# A table of minimum direct gap and mean nearest-neighbour distance for crystals of space group C2/m

The table below lists the minimum direct gap and mean nearest-neighbour distance of 13 crystals of space group C2/m, all calculated with PBE+D3(BJ) in the unnamed code.

```
crystal,minimum direct gap (eV),mean nearest-neighbour distance (Å)
Si3GeO8,3.78,1.781
AlBr3,3.68,2.509
ZrHfSi2O8,2.71,1.788
Ga4GeO8,2.20,1.867
V2O5,1.53,1.804
IrBr3,1.50,2.497
LiAsI4,1.48,2.876
W2SeS3,1.46,2.427
GaInSe2,0.85,2.585
Zr3Hf2S10,0.83,2.546
GeP,0.37,2.363
CuAsBr4,0.26,2.636
Bi2Sb2Te3S3,0.15,2.831
```

A quick scan shows that the mean nearest-neighbour distance ranges from 1.781 Å for Si3GeO8 up to 2.876 Å for LiAsI4. One trend stands out: when the mean nearest-neighbour distance is larger, the minimum direct gap is in most cases smaller. Exceptions do occur, such as LiAsI4 compared with GeP. With 2.876 Å against 2.363 Å, LiAsI4 has the larger mean nearest-neighbour distance, but its minimum direct gap (1.48 eV) is larger than that of GeP (0.37 eV). For a further exception, take AlBr3 and V2O5. You would expect AlBr3, with the larger mean nearest-neighbour distance of 2.509 Å against 1.804 Å, to follow the trend. Its minimum direct gap, however, is larger: 3.68 eV for AlBr3 compared with 1.53 eV for V2O5. Look at Si3GeO8 next to V2O5. Both have about the same mean nearest-neighbour distance (1.781 Å against 1.804 Å), but the minimum direct gap is 3.78 eV for Si3GeO8 and 1.53 eV for V2O5.